I ran HSE06 calculations in the unnamed plane-wave code for 15 point defects in crystals that contain oxygen, and the table below gives the distance to the site's neighbours, change in volume per atom and gap between filled and empty levels that came out of them.

| crystal | crystal structure | defect | mean distance to neighbours (Å) | change in volume (%) | gap between filled and empty levels (eV) |
|---|---|---|---|---|---|
| HfO2 | P4_2/nmc | 25% Co | 1.801 | −1.7 | 2.120 |
| Bi2TeO2 | I4/mmm | 25% Sb | 2.129 | −0.7 | 0.426 |
| LaGaSe2O | Pca2_1 | Zn-doped, cell of 40 atoms | 2.453 | −0.6 | 0.000 |
| LiTaO3 | R3c | Sb-doped, cell of 70 atoms | 1.978 | −0.2 | 5.454 |
| AlAgO2 | P6_3/mmc | Co-doped, cell of 32 atoms | 1.924 | −0.2 | 2.792 |
| LaAsO4 | I4_1/a | Sb-doped, cell of 60 atoms | 1.873 | 0.9 | 5.660 |
| CaHf2PbO6 | Imm2 | La-doped, cell of 40 atoms | 2.472 | 1.1 | 0.000 |
| SrSnO3 | Imma | 2.78% S | 2.358 | 2.1 | 3.002 |
| ZnSiO3 | R-3 | 7.14% Sn | 2.010 | 2.2 | 5.561 |
| KNbO3 | Amm2 | Cl-doped, cell of 40 atoms | 2.526 | 2.6 | 0.000 |
| Bi2SeO2 | I4/mmm | 25% In | 2.222 | 2.6 | 1.857 |
| GeO2 | rutile | 12.5% Se | 1.986 | 3.1 | 2.851 |
| ZnO | wurtzite | Te-doped, cell of 36 atoms | 2.324 | 3.5 | 1.221 |
| ZnGeO3 | R3c | P-doped, cell of 40 atoms | 2.197 | 4.4 | 1.899 |
| AuPO4 | C2/c | 4.17% Se | 2.192 | 5.5 | 2.540 |

The gap between filled and empty levels and the distance to the site's neighbours broadly run against each other here, so that a larger gap between filled and empty levels usually comes with a smaller distance to the site's neighbours. Not every pair fits, though. SrSnO3 with 2.78% S has a gap between filled and empty levels of 3.002 eV and Bi2TeO2 with 25% Sb one of 0.426 eV, so SrSnO3 with 2.78% S is the one with the larger gap between filled and empty levels, and still its distance to the site's neighbours of 2.358 Å is larger than the 2.129 Å of Bi2TeO2 with 25% Sb.